## Lattice parameter c, mean nearest-neighbour distance and density of crystals with the rutile structure

Here, 12 crystals with the rutile structure are listed with their lattice parameter c, mean nearest-neighbour distance and density. Each value was computed with WC in SIESTA.

```
crystal,c (Å),mean nearest-neighbour distance (Å),density (g/cm³)
WO2,2.685,1.97,10.84
SiO2,2.689,1.77,4.20
VO2,2.818,1.91,4.74
GeO2,2.925,1.90,5.97
MgH2,3.045,1.93,1.44
ZrO2,3.255,2.10,5.34
SnO2,3.267,2.09,6.63
PbO2,3.478,2.20,8.97
CdF2,3.524,2.20,5.57
RuS2,3.641,2.31,5.32
CaCl2,4.172,2.73,2.19
CaBr2,4.361,2.88,3.34
```

When the lattice parameter c is larger, the mean nearest-neighbour distance is usually larger too. The trend does not hold for GeO2 and WO2. GeO2 has a lattice parameter c of 2.925 Å, while WO2 has 2.685 Å. However, GeO2 has a mean nearest-neighbour distance of 1.90 Å, which is smaller than the 1.97 Å of WO2. Among these crystals, the lattice parameter c is largest for CaBr2, with 4.361 Å. It is smallest for WO2, with 2.685 Å. The series SiO2 2.689 Å, GeO2 2.925 Å, SnO2 3.267 Å, PbO2 3.478 Å follows one group of the periodic table downward. The lattice parameter c becomes larger at every step. A mean lattice parameter c of 3.017 Å is found for the 7 crystals that contain oxygen. The remaining crystals give a mean of 3.749 Å.